The table lists the density and band gap of 13 crystals of space group P2/m that contain oxygen, calculated with r2SCAN in VASP.

| crystal | density (g/cm³) | band gap (eV) |
|---|---|---|
| Cd4SiSnO8 | 7.218 | 1.197 |
| Co2NiCuO4 | 6.547 | 0.000 |
| Mg4HfSnO8 | 5.564 | 4.342 |
| WMo3O8 | 7.542 | 0.000 |
| HfSi3O8 | 6.081 | 2.350 |
| Mg4TiSnO8 | 4.373 | 3.245 |
| Mg7ZnO8 | 4.057 | 4.676 |
| WTeO6 | 5.787 | 1.687 |
| Ca5ZnO6 | 3.800 | 3.970 |
| TiRu2WO8 | 7.232 | 0.000 |
| Nb3WO8 | 7.042 | 0.000 |
| Mg4ZrSnO8 | 4.587 | 4.280 |
| GaCd4CuO6 | 7.694 | 0.000 |

Band gap and density mostly run opposite: a larger band gap usually means a lower density. An exception: the band gap of Cd4SiSnO8 is larger than that of Co2NiCuO4 (1.197 eV against 0.000 eV), but its density is higher (7.218 g/cm³ against 6.547 g/cm³). Likewise, Mg4HfSnO8 has a larger band gap than Mg4TiSnO8 (4.342 eV compared with 3.245 eV), whereas its density is higher (5.564 g/cm³ compared with 4.373 g/cm³). Average band gap of the 4 crystals that contain magnesium: 4.136 eV. Of the others: 1.023 eV.